### Point defects in crystals that contain gold: defect formation energy, maximum shift of a host atom and outward shift of the neighbours

Here are 6 point defects in crystals that contain gold with their defect formation energy, maximum shift of a host atom and outward shift of the neighbours. These values come from SevenNet-0 calculations run in SevenNet.

```json
[
  {"crystal": "ZnAu", "crystal structure": "CsCl type", "defect": "Zn vacancy, cell of 31 atoms", "defect formation energy (eV)": -0.088, "max. shift of a host atom (Å)": 0.102, "mean outward shift of neighbours (Å)": -0.10},
  {"crystal": "Sr2AgAuP2", "crystal structure": "P-6m2", "defect": "P-on-Au antisite, cell of 24 atoms", "defect formation energy (eV)": 0.801, "max. shift of a host atom (Å)": 0.144, "mean outward shift of neighbours (Å)": 0.04},
  {"crystal": "Au2O", "crystal structure": "Pn-3m", "defect": "Au vacancy, cell of 23 atoms", "defect formation energy (eV)": -0.124, "max. shift of a host atom (Å)": 0.057, "mean outward shift of neighbours (Å)": 0.04},
  {"crystal": "Al5Ga3Au4", "crystal structure": "P-43m", "defect": "Al vacancy (site 2 of 3), cell of 23 atoms", "defect formation energy (eV)": 0.856, "max. shift of a host atom (Å)": 0.066, "mean outward shift of neighbours (Å)": 0.06},
  {"crystal": "AuPdSn8", "crystal structure": "C222", "defect": "Sn vacancy (site 2 of 2), cell of 29 atoms", "defect formation energy (eV)": 0.359, "max. shift of a host atom (Å)": 0.284, "mean outward shift of neighbours (Å)": 0.12},
  {"crystal": "NaAuF4", "crystal structure": "I4/mcm", "defect": "Au vacancy, cell of 23 atoms", "defect formation energy (eV)": 4.348, "max. shift of a host atom (Å)": 1.091, "mean outward shift of neighbours (Å)": 0.26}
]
```

As a rough rule, crystals with a higher defect formation energy here also tend to have a larger outward shift of the neighbours, though not in every case. Compare the Zn vacancy in ZnAu with the Au vacancy in Au2O. Although the Zn vacancy in ZnAu has the higher defect formation energy, -0.088 eV against -0.124 eV, its outward shift of the neighbours of -0.10 Å is smaller than that of the Au vacancy in Au2O, 0.04 Å. For clarity: the defects carry no charge, and the energies assume atoms are exchanged with the pure elements.